**Crystals of space group Amm2 that contain copper: density, Debye temperature, longitudinal speed of sound and shear modulus**

Listed below are 7 crystals of space group Amm2 that contain copper together with their density, Debye temperature, longitudinal speed of sound and shear modulus. All values were calculated with PBEsol using the unnamed code.

| crystal | density (g/cm³) | elastic Debye temperature (K) | longitudinal speed of sound (km/s) | shear modulus (GPa) |
|---|---|---|---|---|
| Al3CoNiCu | 5.903 | 476.79 | 6.30 | 64.5 |
| Al3NiCuRu | 6.486 | 460.25 | 6.14 | 68.5 |
| Al3NiCuRh | 6.514 | 421.14 | 5.91 | 57.3 |
| BaSrCu2Ge6 | 6.542 | 298.33 | 4.35 | 39.1 |
| NiCu2Sn | 9.525 | 329.43 | 4.80 | 51.8 |
| Cu2AgSn | 9.531 | 263.02 | 4.15 | 36.4 |
| Cu2AuSn | 11.754 | 190.72 | 3.59 | 23.5 |

The highest density in the table is found for Cu2AuSn (11.754 g/cm³), the lowest for Al3CoNiCu (5.903 g/cm³). In general, the density is lower where the Debye temperature is higher. An exception is found for NiCu2Sn and BaSrCu2Ge6: the Debye temperature of NiCu2Sn is higher (329.43 K against 298.33 K), yet its density is higher (9.525 g/cm³ against 6.542 g/cm³). The 3 crystals that contain tin have a mean density of 10.270 g/cm³, the others one of 6.361 g/cm³.